Listed below are 17 films with (11-20) faces with their mean nearest-neighbour distance, maximum atomic spin moment and surface energy. These are calculated values, obtained with PBEsol in the unnamed plane-wave code.

| crystal | crystal structure | film | mean nearest-neighbour distance (Å) | max. spin moment of an atom (μB) | surface energy (J/m²) |
|---|---|---|---|---|---|
| Cr2Te3(11-20) | R-3 | 6.8 Å | 2.62 | 3.076 | 0.642 |
| EuAl2GaAs(11-20) | P3m1 | 8.5 Å | 2.62 | 6.781 | 0.826 |
| Mn2TeSe(11-20) | R3m | 4.2 Å | 2.50 | 4.167 | 0.371 |
| CeNiAs(11-20) | P6_3/mmc | 6.1 Å | 2.50 | 0.713 | 1.579 |
| Co3Ru4(11-20) | R-3m | 6.5 Å | 2.45 | 1.504 | 2.975 |
| Co2RhRu2(11-20) | R3m | 7.8 Å | 2.45 | 1.648 | 2.922 |
| CoPd(11-20) | WC type | 8.0 Å | 2.42 | 2.017 | 2.101 |
| CoCu2Ag(11-20) | P3m1 | 3.9 Å | 2.42 | 1.845 | 1.634 |
| Ni4PdPt2(11-20) | R3m | 4.0 Å | 2.41 | 0.967 | 2.301 |
| Co2NiPd(11-20) | R-3m | 6.4 Å | 2.38 | 1.894 | 2.294 |
| Co3Ni2Ru(11-20) | P3m1 | 7.6 Å | 2.38 | 1.917 | 2.894 |
| Fe3Ge2(11-20) | P-6m2 | 5.9 Å | 2.36 | 2.070 | 1.850 |
| MnFeSeS(11-20) | R3m | 5.2 Å | 2.25 | 3.341 | 0.811 |
| Hf2CrCN2(11-20) | P3m1 | 4.8 Å | 2.03 | 1.725 | 3.158 |
| La2CoCuO6(11-20) | R-3 | 5.5 Å | 1.93 | 1.835 | 0.899 |
| TiCrCN(11-20) | R3m | 7.4 Å | 1.90 | 1.089 | 2.717 |
| MnNiF6(11-20) | R-3 | 9.9 Å | 1.81 | 2.648 | 0.908 |

The maximum atomic spin moment ranges from 0.713 μB for CeNiAs(11-20) to 6.781 μB for EuAl2GaAs(11-20). There is a general tendency for the surface energy to be lower where the maximum atomic spin moment is larger. This does not hold for Co3Ni2Ru(11-20) and CeNiAs(11-20). The maximum atomic spin moment of Co3Ni2Ru(11-20) is larger, at 1.917 μB against 0.713 μB, but its surface energy is higher, at 2.894 J/m² against 1.579 J/m². A further exception concerns CoPd(11-20) and La2CoCuO6(11-20): CoPd(11-20) has the larger maximum atomic spin moment of the two (2.017 μB against 1.835 μB), yet its surface energy is higher than that of La2CoCuO6(11-20) (2.101 J/m² against 0.899 J/m²). The 3 crystals that contain manganese have a mean maximum atomic spin moment of 3.385 μB, the others one of 2.077 μB.